**A table of band gaps for crystals that contain nitrogen**

Below you will find 9 crystals that contain nitrogen, together with their band gaps. These numbers were calculated using VASP 6.6.1 and PBE0. These calculations start from crystal structures that had been relaxed with another method, namely PBE+D3(BJ). The mean atomic mass is included for comparison. It follows from the formula rather than from the calculations.

| crystal | mean atomic mass (u) | band gap (eV) |
|---|---|---|
| Al2PN (R3m) | 25 | 0.9 |
| CaScH2N (P-6m2) | 20 | 2.4 |
| InH4NF4 (I4/mcm) | 21 | 6.8 |
| GaH4NF4 (I4/mcm) | 16 | 8.2 |
| GaBPN (P-6m2) | 31 | 1.3 |
| ScH4NF4 (I4/mcm) | 14 | 8.9 |
| AlB2PN2 (P-6m2) | 18 | 1.0 |
| AlBAsN (P-6m2) | 32 | 1.6 |
| AlH4NF4 (I4/mcm) | 12 | 9.6 |

In most cases, a crystal whose band gap is larger has a lower mean atomic mass. Compared with AlB2PN2, InH4NF4 has the larger band gap (6.8 eV against 1.0 eV), yet its mean atomic mass of 21 u is higher than the 18 u of AlB2PN2. We see this again for AlBAsN and Al2PN. Here AlBAsN has the larger band gap, 1.6 eV compared with 0.9 eV for Al2PN. Even so, its mean atomic mass is higher, at 32 u as opposed to 25 u. If we pick out the 4 crystals that contain fluorine, their average band gap is 8.4 eV. For the others, it is 1.4 eV.